## A table of crystals of space group Pm-3m that contain boron and their lattice parameter a, Drude plasma energy and product of resistivity and mean free path

VASP was used to compute the lattice parameter a, Drude plasma energy and product of resistivity and mean free path of 7 crystals of space group Pm-3m that contain boron with PBE. The table collects the results.

```
crystal	a (Å)	Drude plasma energy (eV)	resistivity × mean free path (×10⁻¹⁶ Ω m²)
YRh3B	4.2000	3.7	11.97
LaRh3B	4.2794	4.0	11.98
Sc3TlB	4.6910	2.6	17.86
ScRh3B	4.1192	3.7	12.03
MgNi3B	3.8674	3.9	9.46
LuRh3B	4.1742	3.6	12.25
Sc3InB	4.6909	2.6	17.72
```

Sc3TlB has the largest lattice parameter a in the table, at 4.6910 Å. MgNi3B has the smallest, at 3.8674 Å. Crystals with a larger lattice parameter a mostly have a larger product of resistivity and mean free path as well. The rule is not strict, though. Not every crystal fits. YRh3B has a larger lattice parameter a than ScRh3B, 4.2000 Å against 4.1192 Å. Yet its product of resistivity and mean free path is smaller, 11.97 ×10⁻¹⁶ Ω m² against 12.03 ×10⁻¹⁶ Ω m². On average, the lattice parameter a is 4.5004 Å for the 3 crystals that contain scandium, and 4.1303 Å for the others. Look at ScRh3B 4.1192 Å, YRh3B 4.2000 Å, LaRh3B 4.2794 Å. Only one element changes, down a single group, and the lattice parameter a goes up every time.